For 6 crystals of space group I-4m2 that contain antimony, the minimum direct gap, density and lattice parameter a were calculated with rSCAN using VASP, and the results are collected below. The mean atomic mass is not a calculated result but follows from the chemical formula.

| crystal | minimum direct gap (eV) | density (g/cm³) | a (Å) | mean atomic mass (u) |
|---|---|---|---|---|
| AlIn2Sb2P | 0.579 | 4.91 | 4.3864 | 89 |
| AlIn2Sb3 | 0.561 | 5.18 | 4.5471 | 104 |
| AlGa2Sb3 | 0.721 | 5.05 | 4.3571 | 89 |
| AlIn2Sb2As | 0.410 | 5.14 | 4.4382 | 96 |
| Ga5Sb4As | 0.266 | 5.46 | 4.2867 | 91 |
| Al3Sb2As | 1.279 | 4.06 | 4.2542 | 67 |

Al3Sb2As sits at the bottom of the lattice parameter a range with 4.2542 Å, and AlIn2Sb3 at the top with 4.5471 Å. Crystals with a larger lattice parameter a tend to have a higher mean atomic mass as well. Exceptions exist. One is AlIn2Sb2P, whose lattice parameter a of 4.3864 Å is larger than the 4.2867 Å of Ga5Sb4As, while its mean atomic mass of 89 u is lower than the 91 u of Ga5Sb4As. Grouping the crystals by whether they contain indium gives a mean lattice parameter a of 4.4572 Å for the 3 that do and 4.2993 Å for the others.